Below are calculated values of lattice parameter a, lattice parameter b and band gap for 7 crystals of space group P-1 that contain oxygen. All calculations used r2SCAN+rVV10 in VASP.

\begin{tabular}{lrrr}
\hline
crystal & a (Å) & b (Å) & band gap (eV) \\
\hline
Sn5PbO8 & 4.90 & 5.86 & 1.47 \\
H2C6S2I2O & 6.85 & 7.44 & 0.00 \\
SnPb5O8 & 5.18 & 5.80 & 2.83 \\
GePb5O8 & 5.23 & 5.46 & 2.63 \\
SiPb5O8 & 5.16 & 5.36 & 2.56 \\
K4TiO4 & 6.34 & 6.41 & 3.72 \\
K4PbO4 & 6.57 & 6.57 & 2.09 \\
\hline
\end{tabular}

Of all entries, H2C6S2I2O has the largest lattice parameter a (6.85 Å). The smallest belongs to Sn5PbO8 (4.90 Å). Most crystals with a larger lattice parameter b also show a larger lattice parameter a. The tendency does not hold for Sn5PbO8 and GePb5O8. Although Sn5PbO8 has the larger lattice parameter b, 5.86 Å against 5.46 Å, its lattice parameter a of 4.90 Å is smaller than the 5.23 Å of GePb5O8. The series SiPb5O8 5.16 Å, GePb5O8 5.23 Å, SnPb5O8 5.18 Å replaces one element by the next one down its group. The lattice parameter a does not change monotonically.